Calculations with revPBE in SIESTA provided the formation energy, mean nearest-neighbour distance and minimum direct gap of 11 crystals of four elements, which are listed in the table below.

```
crystal             formation energy (eV/atom)  mean nearest-neighbour distance (Å)  minimum direct gap (eV)
Ba2TiSnO6 (Amm2)                        −2.576                               2.1528                    2.006
CdSnSeS (Pmm2)                          −0.405                               2.7182                    1.173
Li2TaNbO6 (R3)                          −2.575                               1.9520                    3.433
TiSnPb2O6 (P4/mmm)                      −1.754                               2.1702                    1.730
CaLa2SnO6 (R-3)                         −2.794                               2.2039                    3.886
Ba2ZrTiO6 (Fm-3m)                       −3.179                               2.2123                    2.230
Sr2ZrHfN4 (C2/m)                        −1.490                               2.3771                    0.801
BaCaZr2O6 (Amm2)                        −3.214                               2.1679                    3.534
Na2YAuI6 (Fm-3m)                        −1.096                               3.2516                    1.838
La2BeSnO6 (R-3)                         −2.569                               2.0433                    3.473
LuScTa2O8 (P2)                          −3.122                               1.9802                    4.015
```

Among these crystals, CdSnSeS has the highest formation energy, at −0.405 eV/atom, and BaCaZr2O6 the lowest, at −3.214 eV/atom. For most pairs of crystals, the one with the higher formation energy has the smaller minimum direct gap. CaLa2SnO6 and Ba2ZrTiO6 run against this tendency. CaLa2SnO6 has the higher formation energy of the two (−2.794 eV/atom and −3.179 eV/atom), while its minimum direct gap is larger (3.886 eV and 2.230 eV). Ba2TiSnO6 and Li2TaNbO6 differ little in formation energy (−2.576 eV/atom and −2.575 eV/atom) but markedly in minimum direct gap (2.006 eV and 3.433 eV).